### Crystals that contain tellurium: volume per atom, elastic constant C13 and elastic constant C12 from calculations

Each row is one of 13 crystals that contain tellurium, and the columns give the volume per atom, elastic constant C13 and elastic constant C12. The numbers are calculated, using r2SCAN as implemented in GPAW 26.7.0.

```
crystal	volume per atom (Å³)	C13 (GPa)	C12 (GPa)
PdTe (NiAs type)	21.7	78	105.08
Rh3Pb2Te2 (R-3m)	22.1	51	62.17
GaAuTe2 (I-42d)	30.0	45	45.45
GaAgTe2 (P-4m2)	30.5	40	25.85
GaAgTe2 (I-42d)	30.5	40	38.13
GaCuHg2Te4 (I-4)	31.1	39	38.78
ZnTe (P6_422)	25.7	37	29.88
TlCuTe2 (P-4m2)	31.3	37	25.24
Cd3TeS2 (P3m1)	28.3	36	40.30
ZnCdTe2 (P3m1)	31.6	27	32.66
GaTlTe2 (I4/mcm)	31.5	14	17.81
InTlTe2 (I4/mcm)	33.8	14	16.24
GeSnTe2 (P4/mmm)	29.4	0	55.67
```

Of all the crystals here, PdTe has the highest elastic constant C12, at 105.08 GPa, and InTlTe2 has the lowest, at 16.24 GPa. The volume per atom and the elastic constant C12 mostly pull in opposite directions here. Where the volume per atom is larger, the elastic constant C12 is usually lower. Not every pair fits. For GaAuTe2 the volume per atom is 30.0 Å³ and for ZnTe it is 25.7 Å³, so GaAuTe2 is ahead there. Its elastic constant C12, however, is higher: 45.45 GPa for GaAuTe2, 29.88 GPa for ZnTe.